The table below lists maximum zone-centre phonon frequency without LO shift and basal-plane Drude plasma energy for 10 crystals of space group I4/mmm, calculated with PBE in VASP.

```
crystal	max. phonon at Γ, no LO shift (cm⁻¹)	basal-plane Drude plasma energy (eV)
PtRu4	231.77	8.150
Zr2HfN3	495.53	8.128
CuPdSn	191.66	6.889
Co2NiCu	263.39	6.109
NiCuIr2	246.71	5.601
BaZn2B2	422.12	5.475
HfMo2Si2	520.55	5.271
CaPd2Si2	365.78	5.033
LuPd2	137.90	4.275
MoSi2	421.86	2.144
```

Maximum zone-centre phonon frequency without LO shift is highest for HfMo2Si2 (520.55 cm⁻¹) and lowest for LuPd2 (137.90 cm⁻¹). Knowing basal-plane Drude plasma energy gives no clear indication of maximum zone-centre phonon frequency without LO shift for these crystals. The basal-plane Drude plasma energy of PtRu4 is 8.150 eV, close to 8.128 eV for Zr2HfN3. Their maximum zone-centre phonon frequency without LO shift values, 231.77 cm⁻¹ and 495.53 cm⁻¹, are clearly apart.